The following table summarizes the transverse speed of sound and longitudinal speed of sound calculated for 12 crystals of space group R-3c, where every calculation used MACE-MPA-0 in MACE 0.3.16.

```json
[
  {"crystal": "Al2O3", "transverse speed of sound (km/s)": 6.1, "longitudinal speed of sound (km/s)": 10.5},
  {"crystal": "Ga2O3", "transverse speed of sound (km/s)": 3.7, "longitudinal speed of sound (km/s)": 7.0},
  {"crystal": "ScBS3", "transverse speed of sound (km/s)": 3.4, "longitudinal speed of sound (km/s)": 6.6},
  {"crystal": "Ni2O3", "transverse speed of sound (km/s)": 3.4, "longitudinal speed of sound (km/s)": 7.1},
  {"crystal": "LuScO3", "transverse speed of sound (km/s)": 3.0, "longitudinal speed of sound (km/s)": 5.7},
  {"crystal": "Zr3N", "transverse speed of sound (km/s)": 2.9, "longitudinal speed of sound (km/s)": 5.6},
  {"crystal": "LaAl7Au3", "transverse speed of sound (km/s)": 2.7, "longitudinal speed of sound (km/s)": 4.9},
  {"crystal": "LiBiO3", "transverse speed of sound (km/s)": 2.7, "longitudinal speed of sound (km/s)": 5.0},
  {"crystal": "TlBO3", "transverse speed of sound (km/s)": 2.4, "longitudinal speed of sound (km/s)": 4.7},
  {"crystal": "ZnCS3", "transverse speed of sound (km/s)": 2.3, "longitudinal speed of sound (km/s)": 5.1},
  {"crystal": "Cu5Mo", "transverse speed of sound (km/s)": 2.3, "longitudinal speed of sound (km/s)": 5.0},
  {"crystal": "LiAsO3", "transverse speed of sound (km/s)": 2.1, "longitudinal speed of sound (km/s)": 3.8}
]
```

Among the crystals in the table, Al2O3 has the highest transverse speed of sound (6.1 km/s), whereas LiAsO3 has the lowest (2.1 km/s). The transverse speed of sound and the longitudinal speed of sound tend to increase together, so that crystals whose transverse speed of sound is higher mostly show a higher longitudinal speed of sound. For LaAl7Au3 and ZnCS3 the tendency does not hold. With 2.7 km/s, the transverse speed of sound of LaAl7Au3 is higher than the 2.3 km/s of ZnCS3, yet its longitudinal speed of sound, 4.9 km/s, is lower than 5.1 km/s.